Listed in the table are the minimum optical phonon frequency and density of 15 crystals that contain arsenic, computed with GFN1-xTB using the tblite code.

| crystal | structure | min. optical phonon at Γ (cm⁻¹) | density (g/cm³) |
|---|---|---|---|
| AlB4AsP4 | Imm2 | 37 | 3.24 |
| AlGa4InAs6 | P3m1 | 22 | 5.08 |
| AlGa4As5 | Cm | 56 | 4.79 |
| Al6GaAs6P | Imm2 | 44 | 3.86 |
| Ga4SbAs5 | I-4 | 39 | 5.10 |
| Ga4InAs5 | Imm2 | 35 | 5.28 |
| Ga2InAsP2 | I-4m2 | 61 | 4.58 |
| Al4GaAsP4 | R3m | 49 | 2.89 |
| In4As3P | Cm | 17 | 5.37 |
| B3AsN2 | C2/m | 129 | 3.92 |
| Al4Ga4As3P5 | Cm | 54 | 3.60 |
| Ga2InAs3 | I-4m2 | 35 | 5.40 |
| In5SbAs4 | Imm2 | -30 | 5.64 |
| GaIn3As3N | Pmm2 | -28 | 5.87 |
| In5As4N | I-4m2 | -26 | 5.87 |

As a rule, though not without exceptions, the crystals whose density is higher have a lower minimum optical phonon frequency. One exception is worth pointing out: AlGa4As5 has a higher density than AlB4AsP4 (4.79 g/cm³ against 3.24 g/cm³), but its minimum optical phonon frequency is higher, 56 cm⁻¹ compared with 37 cm⁻¹. Taking the mean density of the 8 crystals that contain indium gives 5.39 g/cm³, and the same mean for all the others gives 3.91 g/cm³.

For newcomers to phonon tables: an imaginary frequency is listed as a negative number. If one appears, the structure cannot be stable in the form that was calculated.